Crystals of four elements: bulk modulus, shear modulus, minimum optical phonon frequency and density

The table lists the bulk modulus, shear modulus, minimum optical phonon frequency and density of 15 crystals of four elements. All values were calculated with PET-OMat-S in UPET 0.3.1.

| crystal | structure | bulk modulus (GPa) | shear modulus (GPa) | min. optical phonon at Γ (cm⁻¹) | density (g/cm³) |
|---|---|---|---|---|---|
| K4CrCuS4 | I222 | 25.51 | 10.56 | 53.40 | 2.516 |
| Cs3NbAl2Ge3 | P-62m | 26.63 | 13.88 | 51.06 | 4.011 |
| Ti3Al6Ni2W | P2/m | 134.82 | 58.33 | 72.20 | 5.707 |
| Fe2WMoO8 | P2 | 130.37 | 46.01 | 104.12 | 6.144 |
| TaPb2BiS6 | C2/m | 58.55 | 18.41 | -75.03 | 6.511 |
| YMn2GeC | Cmcm | 135.48 | 70.09 | 117.87 | 6.583 |
| Y2AlGaCo8 | Cmmm | 120.22 | 57.98 | 74.95 | 7.236 |
| Ba2Pd4Ge3P | P4mm | 70.46 | 34.54 | 59.19 | 7.440 |
| Pb6TeSe2S3 | P2/m | 47.34 | 23.38 | -58.86 | 7.615 |
| TiTaVB3 | Imm2 | 220.06 | 107.13 | 195.88 | 7.724 |
| NiCuAg2Sn2 | Immm | 81.05 | 15.44 | 59.82 | 8.694 |
| PdPtSiGe | P2_1/m | 138.62 | 49.00 | 54.83 | 10.421 |
| Hf2TiRuN4 | Pmmm | 251.40 | 110.65 | -176.58 | 10.793 |
| Pt3RuSiGe3 | Pm | 159.53 | 59.79 | 51.73 | 12.082 |
| CoCuAgPt | Pmmm | 143.90 | 36.04 | 96.92 | 12.437 |

Of all entries, Hf2TiRuN4 has the highest bulk modulus (251.40 GPa) and K4CrCuS4 the lowest bulk modulus (25.51 GPa). Ordering the crystals by rising bulk modulus puts them roughly in order of rising shear modulus too. CoCuAgPt and Ti3Al6Ni2W run the other way. The bulk modulus of CoCuAgPt, at 143.90 GPa, is higher than the 134.82 GPa of Ti3Al6Ni2W, yet the shear modulus of CoCuAgPt is lower, at 36.04 GPa against 58.33 GPa. Averaged over the 3 crystals that contain titanium, the bulk modulus is 202.09 GPa. For the others it is 94.81 GPa.

Read any negative entry as an imaginary frequency. A mode like that tells us this form of the structure is not stable.